For 13 crystals that contain cadmium we computed the minimum direct gaps at the HSE06@PBE level in GPAW. The results are given in the following table. All calculations start from structures relaxed with PBE+D3(BJ). Unlike the other columns, the mean atomic mass is simply worked out from the formula.

| crystal | mean atomic mass (u) | minimum direct gap (eV) |
|---|---|---|
| CdCl2 (R-3m) | 61 | 4.949 |
| ZnCd2Cl6 (P-3m1) | 56 | 4.907 |
| CdPtF6 (R-3m) | 53 | 4.540 |
| CdSiO3 (C2/m) | 38 | 3.883 |
| CdHgCl4 (P-4m2) | 76 | 3.195 |
| CdI2 (P6_3mc) | 122 | 3.141 |
| CdHgBr4 (P-4m2) | 105 | 2.785 |
| CdHg3Br8 (P-42m) | 113 | 2.579 |
| CdHgI4 (P-4m2) | 137 | 2.366 |
| CdHgI2Br2 (Pmm2) | 121 | 2.361 |
| MgCdSnO3 (P4mm) | 51 | 1.855 |
| CdSn3O4 (P4mm) | 67 | 1.823 |
| MgCd2Sn3O6 (P4mm) | 58 | 1.546 |

Of all the crystals listed, CdCl2 has the largest minimum direct gap at 4.949 eV, while MgCd2Sn3O6 has the smallest at 1.546 eV. In this table there is no clear relation between the mean atomic mass and the minimum direct gap. Going down the group in the series CdHgCl4 3.195 eV, CdHgBr4 2.785 eV, CdHgI4 2.366 eV, the minimum direct gap decreases at every step.